# Data brief: effective hole mass, effective electron mass and minimum direct gap of crystals of space group P-4m2

Using CP2K, PBE calculations were carried out for 11 crystals of space group P-4m2. The table holds their calculated effective hole mass, effective electron mass and minimum direct gap. All structures were taken from prior relaxations with PBEsol. The mean atomic mass column followed directly from each formula and was not calculated.

| crystal | hole mass (mₑ) | electron mass (mₑ) | minimum direct gap (eV) | mean atomic mass (u) |
|---|---|---|---|---|
| B2PN | 0.3 | 0.28 | 0.452 | 17 |
| Li4Ti2SiGeO10 | 1.5 | 2.35 | 3.796 | 21 |
| Zr3GeO8 | 1.2 | 0.35 | 1.068 | 40 |
| Ga3InB2P6 | 0.2 | 0.30 | 0.422 | 44 |
| YGaN2 | 1.4 | 0.23 | 1.837 | 47 |
| Zr2HfGeO8 | 1.3 | 0.35 | 1.103 | 47 |
| Y2TaNbO8 | 2.8 | 0.47 | 2.454 | 48 |
| Zr2HfSnO8 | 1.4 | 0.45 | 2.529 | 51 |
| CsLiSnN2 | 1.5 | 0.22 | 0.858 | 57 |
| NbBiO4 | 0.7 | 0.70 | 0.845 | 61 |
| Ga3InTl2P6 | 0.1 | 0.04 | 0.384 | 77 |

Of all entries, Li4Ti2SiGeO10 gave the largest minimum direct gap (3.796 eV) and Ga3InTl2P6 the smallest (0.384 eV). Crystals with a larger effective hole mass mostly had a larger minimum direct gap as well. CsLiSnN2 (effective hole mass 1.5 mₑ, minimum direct gap 0.858 eV) and YGaN2 (effective hole mass 1.4 mₑ, minimum direct gap 1.837 eV) did not fit: the crystal with the larger effective hole mass had the smaller minimum direct gap.